The bulk modulus, Debye temperature and elastic constant C13 of crystals that contain aluminium

For 12 crystals that contain aluminium, the bulk modulus, Debye temperature and elastic constant C13 were calculated with PBEsol using VASP, and the results are given in the following table.

| crystal | structure | bulk modulus (GPa) | elastic Debye temperature (K) | C13 (GPa) |
|---|---|---|---|---|
| CsAlF4 | I-4m2 | 17 | 174.2 | 11.59 |
| Al3Sb2As | P3m1 | 58 | 305.1 | 31.90 |
| AlGa3Sb4 | P-4m2 | 53 | 261.6 | 38.31 |
| Mg2AlAuTe4 | I-42m | 45 | 177.1 | 38.45 |
| AlIn2SbAs2 | I-4m2 | 55 | 245.3 | 42.73 |
| AlIn3As4 | P-4m2 | 59 | 260.4 | 45.76 |
| AlGa3P3N | R3m | 100 | 469.1 | 54.35 |
| ScAlO3 | R-3 | 165 | 771.4 | 66.60 |
| ZrAl2 | P6/mmm | 113 | 502.1 | 71.70 |
| Al3Cu | R-3m | 97 | 421.2 | 85.26 |
| Al3InO6 | R3 | 214 | 747.7 | 111.76 |
| AlCu2Ag2 | I4mm | 129 | 290.7 | 123.38 |

A higher bulk modulus was usually found in the crystals whose elastic constant C13 was higher. This tendency did not hold for Mg2AlAuTe4 and Al3Sb2As. Although Mg2AlAuTe4 had the higher elastic constant C13 (38.45 GPa against 31.90 GPa), its bulk modulus of 45 GPa was lower than the 58 GPa of Al3Sb2As. A further exception was Al3Cu: its elastic constant C13 of 85.26 GPa was higher than that of ScAlO3 (66.60 GPa), yet its bulk modulus (97 GPa) was lower than the 165 GPa found for ScAlO3. The 3 crystals that contain antimony had a mean elastic constant C13 of 37.65 GPa, compared with 67.65 GPa for the others.